Computed maximum atomic spin moment, Fermi velocity and formation energy of some crystals of space group P4/mmm

For 11 crystals of space group P4/mmm, the following table gives the maximum atomic spin moment, Fermi velocity and formation energy. All values were calculated with PBE, using CP2K.

```
crystal,max. spin moment of an atom (μB),mean Fermi velocity (×10⁵ m/s),formation energy (eV/atom)
MnFeCo2,3.28,3.09,-0.0916
MgFeCo2,2.51,2.27,0.0860
InFeCo2,2.74,4.32,0.0553
MnNi,3.82,3.60,-0.1380
MnAl2W,3.08,3.55,-0.0769
MnPd,4.32,6.82,-0.3835
Fe2CoPd,2.99,3.69,-0.0588
Fe3Co,2.69,3.82,-0.0688
CdFeCo2,2.60,2.66,0.1249
Mn2PdIr,4.05,3.32,-0.2323
Fe2CoRu,2.94,2.58,0.0408
```

Crystals with a higher formation energy mostly have a smaller maximum atomic spin moment. An exception is Fe2CoRu: its formation energy is higher than that of Fe3Co (0.0408 eV/atom against -0.0688 eV/atom), yet its maximum atomic spin moment is larger (2.94 μB against 2.69 μB). The 7 crystals that contain iron have a mean maximum atomic spin moment of 2.82 μB, the others one of 3.82 μB. No crystal in the table exceeds MnPd in maximum atomic spin moment, which reaches 4.32 μB there, and none falls below MgFeCo2, at 2.51 μB.